**Computed volume per atom, maximum atomic spin moment, band gap on the k-point mesh and formation energy for crystals of space group Cmcm**

Using PBE+U in VASP, we computed the volume per atom, maximum atomic spin moment, band gap on the k-point mesh and formation energy of 11 crystals of space group Cmcm. The table summarizes what came out. Gaps under 0.1 eV are given as zero.

| crystal | volume per atom (Å³) | max. spin moment of an atom (μB) | gap on the k-point mesh (eV) | formation energy (eV/atom) |
|---|---|---|---|---|
| CsGdCdTe3 | 39.73 | 6.9 | 1.6 | -1.305 |
| Cs3MnCuO4 | 22.02 | 3.8 | 0.8 | -1.537 |
| EuCd3Co2 | 21.07 | 6.8 | 0.0 | 0.082 |
| Eu4Pd5P5 | 20.17 | 6.7 | 0.0 | -0.983 |
| Li2Gd2Si3 | 18.85 | 6.9 | 0.0 | -0.597 |
| GdAl10Cu2 | 16.73 | 7.0 | 0.0 | -0.153 |
| GdAl8Ga2Fe2 | 15.74 | 6.9 | 0.0 | -0.326 |
| KZrFeF7 | 15.14 | 3.8 | 4.1 | -3.498 |
| ScNiF5 | 14.15 | 1.9 | 5.2 | -3.346 |
| VCr2O5 | 11.49 | 3.0 | 1.2 | -2.364 |
| FeNO4 | 10.06 | 4.3 | 1.5 | -0.776 |

The highest formation energy in the table belongs to EuCd3Co2, and the lowest formation energy belongs to KZrFeF7. Sorting by band gap on the k-point mesh and by formation energy gives broadly opposite orders, since crystals with a larger band gap on the k-point mesh tend to have a lower formation energy. A counterexample: CsGdCdTe3 (band gap on the k-point mesh 1.6 eV, formation energy -1.305 eV/atom) and VCr2O5 (band gap on the k-point mesh 1.2 eV, formation energy -2.364 eV/atom). The band gap on the k-point mesh of CsGdCdTe3 is larger, yet its formation energy is higher. A second exception is FeNO4, which has a larger band gap on the k-point mesh than Cs3MnCuO4 (1.5 eV against 0.8 eV), yet its formation energy is higher than that of Cs3MnCuO4 (-0.776 eV/atom against -1.537 eV/atom). The 4 crystals that contain gadolinium have a mean formation energy of -0.595 eV/atom. The others average -1.775 eV/atom.